The following entries cover 10 crystals of space group P4/nmm. Their degree of spin polarisation near the Fermi level, density of states near the Fermi level and net spin moment per atom are calculated values, obtained with r2SCAN in VASP 6.6.1. All structures used here had first been relaxed with PBEsol. Mean atomic masses are derived from the formulae, not from the calculations.

```
crystal  mean atomic mass (u)  degree of spin polarisation (%)  DOS within 0.2 eV of the Fermi level (states/eV per atom)  net moment per atom (μB)
YMnGa                    71.2                              1.4                                                       0.64                     0.980
Mn2Sb                    77.2                             15.7                                                       0.72                     2.186
NiCu                     61.1                             62.8                                                       0.80                     0.293
LaMnSi                   74.0                             74.2                                                       0.62                     0.622
CoPdGe                   79.3                             73.8                                                       0.60                     0.281
CeZnSbO                  85.8                             97.2                                                       0.56                     0.248
VCuTeO                   64.5                             64.0                                                       0.35                     0.526
YMnAl                    56.9                             10.7                                                       0.53                     1.010
Co2As                    64.3                             60.4                                                       0.66                     0.422
VNiPd                    72.0                             58.6                                                       0.85                     0.491
```

In this table the largest net spin moment per atom belongs to Mn2Sb (2.186 μB) and the smallest to CeZnSbO (0.248 μB). There is a general tendency for the net spin moment per atom to be smaller in crystals with a higher degree of spin polarisation near the Fermi level. The tendency does not hold for LaMnSi and NiCu. With a degree of spin polarisation near the Fermi level of 74.2 %, LaMnSi exceeds NiCu (62.8 %), while its net spin moment per atom of 0.622 μB is larger than the 0.293 μB of NiCu. Among the entries, 4 crystals contain manganese. Their mean net spin moment per atom is 1.200 μB, while that of the others is 0.377 μB.